## Maximum atomic spin moment and gap between filled and empty levels of point defects in crystals that contain oxygen

The table below lists maximum atomic spin moment and gap between filled and empty levels for 7 point defects in crystals that contain oxygen, all calculated with WC in GPAW 26.7.0. Before these calculations, all structures had been relaxed with PBEsol.

| crystal | crystal structure | defect | max. spin moment of an atom (μB) | gap between filled and empty levels (eV) |
|---|---|---|---|---|
| MgV2O6 | C2/m | 16.7% N | 0.29 | 0.820 |
| SiO2 | P3_221 | 5.56% N | 0.29 | 0.804 |
| MgTiO3 | – | Cl-doped, sheet, cell of 30 atoms | 0.34 | 0.431 |
| ZrHfO4 | P2_1/m | 12.5% N | 0.22 | 0.320 |
| AlInO3 | R32 | 16.7% N | 0.26 | 0.284 |
| WMoO6 | P4/nmm | N-doped, cell of 32 atoms | 0.23 | 0.000 |
| Li2ZrTeO6 | R3 | Zr-on-Te antisite, cell of 40 atoms | 0.20 | 0.000 |

On the whole, crystals with a larger gap between filled and empty levels also have a larger maximum atomic spin moment, though not every pair follows this. Compare MgV2O6 with 16.7% N with Cl-doped MgTiO3: gap between filled and empty levels is 0.820 eV and 0.431 eV, maximum atomic spin moment is 0.29 μB and 0.34 μB. So MgV2O6 with 16.7% N has the larger gap between filled and empty levels but the smaller maximum atomic spin moment.